## Computed values for crystals that contain sulfur: density, mean nearest-neighbour distance and band gap

The table summarizes r2SCAN results from VASP for the density, mean nearest-neighbour distance and band gap of 17 crystals that contain sulfur. Unlike the other columns, the mean atomic mass comes from the formula alone rather than from the calculations.

```
crystal,density (g/cm³),mean nearest-neighbour distance (Å),mean atomic mass (u),band gap (eV)
NaS (P-62m),2.1,2.4956,27.52,1.2
ZnAl2S4 (I-4),2.8,2.2690,35.37,3.7
ScMnS2 (P4/mmm),3.9,2.5971,41.00,0.0
Ca3GeS (Imma),2.6,2.7780,44.98,0.9
Al3GaAg4S8 (C2),4.1,2.3339,52.41,2.2
MgBeHgS3 (P3m1),4.4,2.2889,55.01,1.7
MgCd2S3 (P6_3mc),3.9,2.4967,57.55,2.1
CdZnS2 (F-43m),4.5,2.4019,60.48,1.9
YS (P6_3/mmc),3.9,2.6879,60.48,0.0
Cu3AsSe3S (R3m),5.4,2.3174,66.82,0.0
Cd4TeS3 (P3m1),5.0,2.5798,84.18,0.3
Cd4TeS3 (Pm-3m),6.2,2.8214,84.18,0.0
Lu3Sc5S (P-62m),6.0,2.9551,86.86,0.0
AlAuHg2S4 (I-42m),6.7,2.3741,94.17,0.3
Cd2Sn2TeSe2S (Pmm2),6.3,2.8728,97.48,0.0
Cd3Hg3Te4S2 (Pm),6.5,2.6978,126.13,0.0
Hg4TeSeS2 (Amm2),7.6,2.6296,134.13,0.0
```

At one end of the range sits Hg4TeSeS2, with a density of 7.6 g/cm³. At the other end is NaS, with 2.1 g/cm³. The density and the mean atomic mass tend to rise together, with a higher density generally accompanied by a higher mean atomic mass. Still, there are departures from the trend, such as MgBeHgS3 and YS. Here MgBeHgS3 has the higher density, at 4.4 g/cm³ against 3.9 g/cm³, while its mean atomic mass is lower, at 55.01 u against 60.48 u. Although the atoms of YS are heavier than those of MgBeHgS3, YS is less dense. Its volume per atom of 25.67 Å³, compared with 20.86 Å³ for MgBeHgS3, explains this fully, because density is mean atomic mass over volume per atom.